### Volume per atom, Poisson's ratio, elastic constant C44 and Debye temperature for a set of crystals of space group R-3m that contain nitrogen

For 9 crystals of space group R-3m that contain nitrogen, the volume per atom, Poisson's ratio, elastic constant C44 and Debye temperature given below were obtained from PET-OMat-S calculations carried out in UPET 0.3.1.

```
crystal,volume per atom (Å³),Poisson's ratio,C44 (GPa),elastic Debye temperature (K)
ZrTi4N5,10.1,0.263,167.67,774.5
ZnGeN2,9.9,0.341,23.36,488.4
In2TeN,20.9,0.379,18.90,199.2
Y2Sc5N7,12.4,0.197,134.94,759.1
Hf3Mo2N5,11.1,0.347,190.37,415.0
SiC5N8,6.9,0.245,97.98,1160.6
NbCrN2,9.8,0.329,135.07,609.5
Nb5CN4,11.2,0.333,140.29,539.8
Y4InN5,14.4,0.241,86.54,534.3
```

- Debye temperature and Poisson's ratio are negatively correlated in this set: crystals whose Debye temperature is higher mostly have a lower Poisson's ratio.
- This does not apply to every pair. ZrTi4N5 has a higher Debye temperature than Y4InN5 (774.5 K and 534.3 K) and nevertheless a higher Poisson's ratio (0.263 and 0.241).
- Among these crystals, In2TeN has the highest Poisson's ratio (0.379) and Y2Sc5N7 the lowest Poisson's ratio (0.197).
- A similar Debye temperature does not imply a similar Poisson's ratio: Nb5CN4 and Y4InN5 agree closely in Debye temperature (539.8 K and 534.3 K), yet their Poisson's ratios are 0.333 and 0.241.